The electron affinity, minimum direct gap and ionisation energy given here for 10 films that contain selenium were calculated, with WC as the method and Quantum ESPRESSO 7.5 as the code. The geometries used here come from an earlier relaxation with PBEsol.

| crystal | crystal structure | film | electron affinity (eV) | minimum direct gap (eV) | ionisation energy (eV) |
|---|---|---|---|---|---|
| MgZn3CdSe5(11-20) | R3m | 8.2 Å | 3.91 | 1.92 | 5.83 |
| Y3P3Se2O10(100) | – | 10 Å, Se at the surface | 2.69 | 1.89 | 4.58 |
| Pb3Se2C3O7(010) | – | 8 Å, Se at the surface | 3.38 | 1.76 | 5.11 |
| Zn4TeSe2S(11-20) | P3m1 | 10.0 Å | 3.69 | 1.65 | 5.34 |
| CdSe(11-20) | wurtzite | 8.6 Å | 4.28 | 1.53 | 5.81 |
| Zn3Te2Se(10-10) | – | 11 Å, Se at the surface | 3.90 | 1.50 | 5.40 |
| Pb2SeS(11-20) | R-3m | 8.5 Å | 3.49 | 1.21 | 4.63 |
| Ge2SnSe2S(11-20) | P3m1 | 7.9 Å | 4.02 | 0.90 | 4.82 |
| Hg5Se4S(11-20) | R3m | 8.6 Å | 4.76 | 0.54 | 5.30 |
| Pb2TeSe(010) | – | 8 Å, Se at the surface | 4.36 | 0.49 | 4.85 |

- As a rule, the electron affinity tends to be smaller where the minimum direct gap is larger.
- An example that does not fit is MgZn3CdSe5(11-20), whose minimum direct gap (1.92 eV) is larger than that of Pb2SeS(11-20) (1.21 eV), although its electron affinity (3.91 eV) is larger than that of Pb2SeS(11-20) (3.49 eV).
- The largest minimum direct gap belongs to MgZn3CdSe5(11-20), at 1.92 eV. The smallest belongs to Pb2TeSe(010), at 0.49 eV.
- Splitting the table helps here: 3 crystals contain zinc, with a mean minimum direct gap of 1.69 eV, while the other crystals average 1.19 eV.
- With 1.92 eV and 1.89 eV, MgZn3CdSe5(11-20) and Y3P3Se2O10(100) are nearly equal in minimum direct gap, yet the electron affinity is 3.91 eV for MgZn3CdSe5(11-20) and 2.69 eV for Y3P3Se2O10(100).